### Band gaps for a set of crystals of three elements

This table summarizes band gaps of 9 crystals of three elements, as computed at the r2SCAN level with GPAW 26.7.0. Crystal structures were relaxed beforehand with PBE+D3(BJ). Mean atomic masses follow directly from the chemical formulae and were not computed.

| crystal | structure | band gap (eV) | mean atomic mass (u) |
|---|---|---|---|
| AlB5P6 | P-62m | 0.532 | 22.2 |
| MgZnCl4 | P2/m | 4.930 | 38.6 |
| CaZnCl4 | P2/m | 4.379 | 41.2 |
| ZnCdCl4 | C2/m | 4.294 | 53.3 |
| ZrTiSe4 | P-3m1 | 0.000 | 75.8 |
| Hf2TeS3 | P3m1 | 0.000 | 96.8 |
| W4Te3S5 | Pm | 0.262 | 106.5 |
| PtAsBr | P3m1 | 0.000 | 116.6 |
| PtTeS | P-6m2 | 0.000 | 118.2 |

On average, band gap is 4.534 eV for the 3 crystals that contain chlorine and 0.132 eV for the rest. Crystals with a larger band gap tend to have a lower mean atomic mass. This does not hold for CaZnCl4 and AlB5P6: CaZnCl4 has the larger band gap (4.379 eV against 0.532 eV), but its mean atomic mass is higher (41.2 u against 22.2 u).